Crystals that contain caesium: elastic constant C12, elastic constant C44 and electronic permittivity

For each of 12 crystals that contain caesium, the file records the elastic constant C12, elastic constant C44 and electronic permittivity as calculated with PBE using the unnamed plane-wave code. Whether each of these crystals can be made is not shown by the calculations, and some of them exist only on paper.

| crystal | structure | C12 (GPa) | C44 (GPa) | electronic relative permittivity |
|---|---|---|---|---|
| Cs2RbF3 | I4/mmm | 17.5 | 8.52 | 2.223 |
| Cs2Rb2BrCl3 | P4mm | 14.8 | 3.64 | 2.721 |
| CsF | rock salt | 12.5 | 7.97 | 2.293 |
| Cs2RbCl3 | I4/mmm | 12.2 | 4.31 | 2.338 |
| CsGaF4 | I-4m2 | 11.8 | 3.12 | 1.985 |
| Cs2RbBr3 | I4/mmm | 10.6 | 3.48 | 2.490 |
| Cs2BrCl | R-3m | 6.7 | 8.02 | 2.440 |
| Cs2SnCl6 | Fm-3m | 5.9 | 4.87 | 2.696 |
| Cs4TiGeCl12 | R-3m | 5.8 | 4.00 | 2.835 |
| CsRbPtBr3Cl3 | R3m | 5.7 | 4.47 | 3.255 |
| CsKPtBr3Cl3 | R3m | 5.5 | 3.97 | 3.292 |
| Cs2PtBr3Cl3 | R3m | 5.3 | 4.27 | 3.184 |

Across the set, electronic permittivity ranges from 1.985 for CsGaF4 to 3.292 for CsKPtBr3Cl3. In most cases, the entries with a higher electronic permittivity are those with a lower elastic constant C12. Cs2Rb2BrCl3 and CsGaF4 go against this tendency. The electronic permittivity of Cs2Rb2BrCl3 is higher (2.721 compared with 1.985), but its elastic constant C12, at 14.8 GPa, is higher than the 11.8 GPa of CsGaF4. The mean electronic permittivity is 3.244 for the 3 crystals that contain platinum and 2.447 for those that do not.